This log entry collects the minimum direct gaps of 11 crystals that contain strontium, calculated at the PBEsol+U level in SIESTA. Before these calculations, all crystal structures had been relaxed with PBEsol. Unlike the other columns, the mean atomic mass was not obtained from the calculations. It follows from the formula.

| crystal | minimum direct gap (eV) | mean atomic mass (u) |
|---|---|---|
| Sr2ZrHfO6 (Amm2) | 3.77 | 54 |
| Sr2ZrTiO6 (P4mm) | 2.79 | 41 |
| Sr2TiSnO6 (P4/mmm) | 2.80 | 44 |
| Sr3Zr2O7 (I4/mmm) | 3.29 | 46 |
| BaSrTi2O6 (P4/mmm) | 2.34 | 42 |
| BaSrTiSnO6 (I-4) | 2.97 | 49 |
| Sr2ZrHfO6 (I4/m) | 3.86 | 54 |
| BaSrTi2O6 (Pmm2) | 2.42 | 42 |
| Ba2SrTi3O9 (Pm) | 2.85 | 43 |
| Sr2HfSnO6 (I4/m) | 4.09 | 57 |
| Sr2ZrSnO6 (Amm2) | 2.80 | 48 |

The largest minimum direct gap in the table belongs to Sr2HfSnO6 (4.09 eV), the smallest minimum direct gap to BaSrTi2O6 (P4/mmm) (2.34 eV). Crystals with a larger minimum direct gap tend to have a higher mean atomic mass as well, though not in every case. An exception is Sr2ZrTiO6 against BaSrTi2O6 (P4/mmm). Its minimum direct gap is larger (2.79 eV against 2.34 eV), yet its mean atomic mass is lower (41 u against 42 u). Mean minimum direct gap: 3.91 eV for the 3 crystals that contain hafnium, 2.78 eV for all others. Caveat: calculations of this kind say nothing about whether each of these crystals can be made. Some exist only on paper.